Table of change in volume per atom and distance to the site's neighbours for point defects in crystals that contain antimony

We calculated change in volume per atom and distance to the site's neighbours for 12 point defects in crystals that contain antimony. The method was PET-OMAD-S. The program was UPET 0.3.1. The results are listed below.

| crystal | crystal structure | defect | change in volume (%) | mean distance to neighbours (Å) |
|---|---|---|---|---|
| CdSbS2Br | C2/m | Al-doped, cell of 30 atoms | −0.95 | 2.4928 |
| GaInSb2 | P3m1 | 5.56% Se | −0.41 | 2.6997 |
| InCoCuSb | Pmn2_1 | Mg-doped, cell of 32 atoms | −0.29 | 2.6595 |
| InSb | wurtzite | Zn-doped, cell of 36 atoms | −1.34 | 2.6410 |
| YSb | rock salt | La-doped, cell of 32 atoms | 1.18 | 3.1253 |
| AlIn4Sb4As | R3m | Cd-doped, cell of 30 atoms | −0.24 | 2.7616 |
| La2Zn2SbAsO2 | P4mm | Al-doped, cell of 32 atoms | 1.04 | 2.8063 |
| Al2GaBSb4 | P3m1 | Zn-doped, cell of 32 atoms | −0.61 | 2.5624 |
| Ag2Au2PdSb | P-4m2 | 12.5% Cd | 0.51 | 2.8279 |
| GeSb2Te4 | R-3m | Cd-doped, cell of 28 atoms | −0.56 | 3.0013 |
| In2SbP | R3m | 7.14% Cd | −0.62 | 2.6770 |
| Y3Au3Sb4 | I-43d | 8.33% Hg | 0.65 | 2.9495 |

The distance to the site's neighbours ranges from 2.4928 Å for Al-doped CdSbS2Br to 3.1253 Å for La-doped YSb. A larger distance to the site's neighbours tends to go with a larger change in volume per atom.

Cd-doped GeSb2Te4 and Cd-doped AlIn4Sb4As are one exception to this. The distance to the site's neighbours of Cd-doped GeSb2Te4 is larger (3.0013 Å against 2.7616 Å). Its change in volume per atom is smaller (−0.56 % against −0.24 %). Mg-doped InCoCuSb and Zn-doped InSb share almost the same distance to the site's neighbours: 2.6595 Å against 2.6410 Å. Their change in volume per atom differs clearly: −0.29 % against −1.34 %.